# Crystals that contain tungsten: calculated formation energy, density and volume per atom

For 19 crystals that contain tungsten, the formation energy, density and volume per atom were calculated with LDA in VASP. The values are collected in the following table. The mean atomic mass requires no calculation, since it is determined by the formula alone.

| crystal | structure | formation energy (eV/atom) | mean atomic mass (u) | density (g/cm³) | volume per atom (Å³) |
|---|---|---|---|---|---|
| WSiGeO6 | P2 | -2.1623 | 42 | 4.5 | 15.53 |
| Zn6WO8 | Fm-3m | -1.5706 | 47 | 7.4 | 10.51 |
| Al2WMoN4 | P3m1 | -0.9473 | 49 | 7.5 | 10.86 |
| TiAl6W | P4/mmm | -0.3046 | 49 | 5.5 | 14.77 |
| Nb3WO8 | C222 | -2.7843 | 49 | 7.3 | 11.14 |
| CsKWF6 | P4/nmm | -2.7353 | 52 | 5.3 | 16.43 |
| WSnO5 | Pmn2_1 | -2.1269 | 55 | 6.6 | 13.78 |
| RbKW2O6 | Fm-3m | -2.5282 | 59 | 8.1 | 12.03 |
| WMoS6 | P4/mmm | -0.1272 | 59 | 4.0 | 24.53 |
| RbW2O6 | Fd-3m | -2.4817 | 61 | 6.8 | 14.99 |
| Ti2NbAl10W3 | P4mm | -0.2375 | 63 | 7.0 | 14.95 |
| NbW3S8 | P-6m2 | -1.0674 | 75 | 7.2 | 17.40 |
| TiNbW2Si4 | Pmm2 | -0.3064 | 78 | 8.8 | 14.65 |
| TiFe8W2Mo | P3m1 | -0.2413 | 80 | 11.6 | 11.42 |
| W2MoSi3Ge3 | C2 | -0.2064 | 85 | 10.2 | 13.90 |
| Cu2W | P6/mmm | 0.3464 | 104 | 13.9 | 12.39 |
| W2Se3S | P3m1 | -0.7025 | 106 | 9.3 | 18.98 |
| TaWMoAs2P | Cm | -0.4282 | 107 | 11.4 | 15.54 |
| Nb3Al2W3 | Pmm2 | -0.1469 | 111 | 11.7 | 15.75 |

Among these crystals, Cu2W has the highest density, at 13.9 g/cm³, and WMoS6 the lowest, at 4.0 g/cm³. For most pairs of crystals, the one with the higher mean atomic mass also has the higher density. One counterexample is WMoS6, whose mean atomic mass of 59 u is higher than that of Zn6WO8 (47 u). Its density of 4.0 g/cm³ is nevertheless lower than the 7.4 g/cm³ found for Zn6WO8. Although its atoms are heavier, WMoS6 is the less dense of the two, because they take up more room: 24.53 Å³ per atom against 10.51 Å³ for Zn6WO8.